The following table collects the minimum direct gap, effective electron mass and effective hole mass for 15 crystals that contain nitrogen. Every entry comes from a calculation with WC in FLEUR. The atomic positions and cell shapes were taken from a relaxation with PBEsol.

\begin{tabular}{lrrrr}
\hline
crystal & structure & minimum direct gap (eV) & electron mass (mₑ) & hole mass (mₑ) \\
\hline
YAlN2 & P3m1 & 2.40 & 0.249 & 1.9 \\
ScAl3N4 & P3m1 & 3.00 & 0.933 & 1.3 \\
YAl2GaN4 & P3m1 & 2.24 & 0.231 & 0.8 \\
YAlInN3 & P3m1 & 1.92 & 0.432 & 0.7 \\
Al2GaN3 & Immm & 2.81 & 0.376 & 0.7 \\
ScGaInN3 & P3m1 & 1.75 & 0.366 & 0.7 \\
YScAl2N4 & R-3m & 1.51 & 0.329 & 0.5 \\
Sc5InN6 & P2/m & 0.46 & 0.256 & 0.4 \\
Sc3InN4 & Cmmm & 0.71 & 0.279 & 0.4 \\
GaBPN & P3m1 & 0.44 & 0.234 & 0.4 \\
Sc6AlInN8 & C2/m & 0.53 & 0.283 & 0.4 \\
LuSc2InN4 & P2/m & 0.63 & 0.240 & 0.4 \\
B4PN3 & Cm & 1.87 & 0.432 & 0.3 \\
Sc6GaInN8 & C2/m & 0.59 & 0.280 & 0.3 \\
ScAlN2 & P4/mmm & 0.62 & 0.211 & 0.3 \\
\hline
\end{tabular}

Now compare effective hole mass with minimum direct gap. On the whole, the crystals with a larger effective hole mass are also the ones whose minimum direct gap is larger. An exception appears with Sc5InN6 and B4PN3. Although Sc5InN6 has the larger effective hole mass (0.4 mₑ against 0.3 mₑ), its minimum direct gap of 0.46 eV is smaller than the 1.87 eV of B4PN3. Among the crystals, 8 contain aluminium. Their minimum direct gap averages 1.88 eV, and that of the other crystals averages 0.92 eV. Of all the crystals listed, ScAl3N4 has the largest minimum direct gap, 3.00 eV, while GaBPN has the smallest, 0.44 eV.